Here are the volume per atom and Fermi velocity of 18 crystals of space group P4/mmm, as obtained from WC calculations with SIESTA 5.4.2.

```
crystal,volume per atom (Å³),mean Fermi velocity (×10⁵ m/s)
FeCo3,10.73,3.217
ZrTiN2,10.81,7.529
CaCoO2,11.28,2.865
ZnNiCu2,11.42,6.641
ZnNi,11.54,6.290
Al2CoCu,12.20,4.428
ZnPd,13.74,11.858
CoAg,13.89,2.808
Ti2GaMo,15.53,3.641
TiAl,15.93,3.621
TaAl,16.45,6.039
InAuO,17.32,6.293
VTeF2,19.29,2.631
Zn2TeSe,21.05,4.901
Al2SbAs,21.27,6.403
TaTeF2,21.76,5.189
NbTeF2,22.13,4.699
AlIn3,23.78,10.336
```

There is no clear trend between the Fermi velocity and the volume per atom here. Compare ZnNi and InAuO: almost equal in Fermi velocity (6.290 ×10⁵ m/s vs. 6.293 ×10⁵ m/s), yet the volume per atom differs clearly (11.54 Å³ vs. 17.32 Å³).